For 17 crystals that contain nitrogen, I give the mean nearest-neighbour distance and density below. These are calculated values, obtained with LDA as implemented in the unnamed code. I took the mean atomic mass from the formula, not from the calculations.

| crystal | structure | mean nearest-neighbour distance (Å) | mean atomic mass (u) | density (g/cm³) |
|---|---|---|---|---|
| Al2GaInN4 | I-4 | 1.9178 | 36.8 | 5.3 |
| BN | P-6m2 | 1.4368 | 12.4 | 2.4 |
| Sc3B5N8 | P3m1 | 1.7418 | 18.8 | 3.2 |
| YN | rock salt | 2.4099 | 51.5 | 6.1 |
| Sc3In2N5 | R-3m | 2.2326 | 43.5 | 6.3 |
| MnMoN2 | P6_3/mmc | 2.0519 | 44.7 | 8.4 |
| VWCN | Pmn2_1 | 2.1072 | 65.2 | 11.7 |
| Ga2In2N3F3 | R3 | 1.9590 | 46.8 | 5.9 |
| Y2ScAl3N6 | C2/m | 2.1153 | 32.3 | 5.1 |
| BN | R3m | 1.4369 | 12.4 | 2.4 |
| ScIn3N4 | P3m1 | 2.1098 | 55.7 | 6.3 |
| In4SbN3 | P-43m | 2.2687 | 77.9 | 6.9 |
| Mn2CrGaN | P4_2/mmc | 2.0061 | 49.1 | 8.0 |
| Ta3V2N5 | Amm2 | 2.1239 | 71.5 | 12.4 |
| AlGa5As3P2N | Cm | 2.2258 | 56.4 | 5.0 |
| ZrTlCuN2 | P-4m2 | 2.2356 | 77.4 | 7.5 |
| Al2B4PN5 | P3m1 | 1.6500 | 16.5 | 3.3 |

On the whole, the mean nearest-neighbour distance follows the mean atomic mass: a higher mean atomic mass mostly comes with a larger mean nearest-neighbour distance. VWCN and Sc3In2N5 do not fit the tendency. With 65.2 u against 43.5 u, VWCN has the higher mean atomic mass, while its mean nearest-neighbour distance of 2.1072 Å is smaller than the 2.2326 Å of Sc3In2N5.